## Comparing bulk modulus and Poisson's ratio among crystals of three elements

For 10 crystals of three elements, the bulk modulus and Poisson's ratio were computed with PET-OMat-S. The program used was UPET 0.3.1. The table summarises the results.

```
crystal,bulk modulus (GPa),Poisson's ratio
Li5InP (P4/mmm),25,0.2627
NaZnP (half-Heusler),47,0.3439
Pb5SeS4 (R-3m),48,0.2732
ZnSiSb2 (I-42d),50,0.2415
HfTi2Te3 (P-62c),92,0.2283
ZrHf2V (Imm2),97,0.3942
Al12CuPt3 (Im-3m),127,0.4083
Fe3CoPt3 (Cm),152,0.3236
HfMo2N3 (P-3m1),291,0.3490
TiMoN2 (P312),299,0.2468
```

Of the crystals in the table, Al12CuPt3 has the highest Poisson's ratio, 0.4083, and HfTi2Te3 has the lowest, 0.2283. If we compare bulk modulus and Poisson's ratio, no consistent pattern emerges in this set.